This table gives lattice parameter c, density and mean nearest-neighbour distance for 18 crystals with the wurtzite structure. None of these values are measured. They come from CHGNet 0.3.0 calculations carried out in the chgnet package. The mean atomic mass is included for reference. It is fixed by the formula, not computed.

| crystal | mean atomic mass (u) | c (Å) | density (g/cm³) | mean nearest-neighbour distance (Å) |
|---|---|---|---|---|
| InSb | 118.3 | 7.81 | 5.365 | 2.869 |
| CdTe | 120.0 | 7.69 | 5.450 | 2.874 |
| LiI | 66.9 | 7.52 | 3.286 | 2.798 |
| HgSe | 139.8 | 7.45 | 7.528 | 2.699 |
| MgSe | 51.6 | 7.01 | 3.148 | 2.601 |
| InP | 72.9 | 6.90 | 4.583 | 2.579 |
| LiBr | 43.4 | 6.60 | 2.806 | 2.558 |
| WN | 98.9 | 6.55 | 13.816 | 2.041 |
| AlP | 29.0 | 6.37 | 2.301 | 2.385 |
| GeTe | 100.1 | 6.15 | 4.968 | 2.867 |
| SnC | 65.4 | 5.89 | 6.590 | 2.202 |
| CdO | 64.2 | 5.88 | 6.235 | 2.231 |
| SnS | 75.4 | 5.77 | 4.100 | 2.713 |
| BAs | 42.9 | 5.60 | 5.062 | 2.090 |
| CuO | 39.8 | 5.39 | 5.789 | 1.906 |
| MnN | 34.5 | 5.11 | 5.771 | 1.861 |
| SiC | 20.0 | 5.07 | 3.167 | 1.892 |
| CuH | 32.3 | 4.68 | 6.652 | 1.733 |

Looking at the mean nearest-neighbour distance column, the largest value is 2.874 Å for CdTe and the smallest is 1.733 Å for CuH. Crystals with a larger mean nearest-neighbour distance mostly have a larger lattice parameter c as well, though this is a tendency and not a strict rule. The trend does not hold for SnS and WN. The mean nearest-neighbour distance is 2.713 Å for SnS and 2.041 Å for WN, while the lattice parameter c is 5.77 Å and 6.55 Å respectively, so the lattice parameter c of SnS is smaller. Likewise, GeTe has a larger mean nearest-neighbour distance than MgSe (2.867 Å and 2.601 Å), but its lattice parameter c is smaller than that of MgSe: 6.15 Å for GeTe compared with 7.01 Å for MgSe. CdTe and GeTe have nearly the same mean nearest-neighbour distance (2.874 Å and 2.867 Å) but clearly different lattice parameters c: 7.69 Å and 6.15 Å.